Below are 8 crystals of space group I-42m that contain oxygen with their density and lattice parameter a, all computed at the PET-MAD-S 1.6 level using UPET.

| crystal | density (g/cm³) | a (Å) |
|---|---|---|
| ZrTi3O8 | 4.9 | 4.8487 |
| VAg3O4 | 6.0 | 4.9780 |
| ZrHf2SnO8 | 8.5 | 5.0745 |
| Zr3HfO8 | 7.1 | 5.0826 |
| HfAl2PbO6 | 8.6 | 5.2399 |
| LaYAl2O6 | 6.0 | 5.2736 |
| K3VO4 | 2.4 | 5.5792 |
| SrCaHf2O6 | 7.3 | 5.6727 |

Of all entries, SrCaHf2O6 has the largest lattice parameter a, at 5.6727 Å, and ZrTi3O8 the smallest, at 4.8487 Å. In this table, density and lattice parameter a show no clear relation. Mean lattice parameter a: 5.0019 Å for the 3 crystals that contain zirconium, 5.3487 Å for the others.